A computational survey of band gaps in crystals that contain nitrogen

Using VASP at the LDA level, we have calculated the band gaps of 9 crystals that contain nitrogen. The results are collected in the table below. The crystal structures had previously been relaxed with HSE06+D3. The mean atomic mass is not a calculated quantity but follows directly from the chemical formula. The synthesisability of all these crystals cannot be assessed from such calculations, and certain of them are known only as hypothetical structures.

| crystal | band gap (eV) | mean atomic mass (u) |
|---|---|---|
| H3C4S2NO (P-1) | 1.163 | 13.2 |
| Au2C2SN2O (Pm) | 1.798 | 61.8 |
| TeH5C5N3 (P-1) | 1.125 | 16.8 |
| H4CSN2 (Pnma) | 3.229 | 9.5 |
| ZnH14C14N2Cl2O (P-1) | 1.954 | 10.7 |
| HC4NCl (P-1) | 1.603 | 14.1 |
| H2C4NO (P2_1/c) | 3.160 | 10.0 |
| PdH12C12N2Cl4 (P-1) | 1.077 | 14.0 |
| H2C4SN (P2_1/c) | 2.895 | 12.0 |

A higher mean atomic mass is, for the most part, accompanied by a smaller band gap. Au2C2SN2O and PdH12C12N2Cl4 run counter to this tendency. The mean atomic mass of Au2C2SN2O (61.8 u) exceeds that of PdH12C12N2Cl4 (14.0 u), whereas the band gap of Au2C2SN2O (1.798 eV) is larger than that of PdH12C12N2Cl4 (1.077 eV).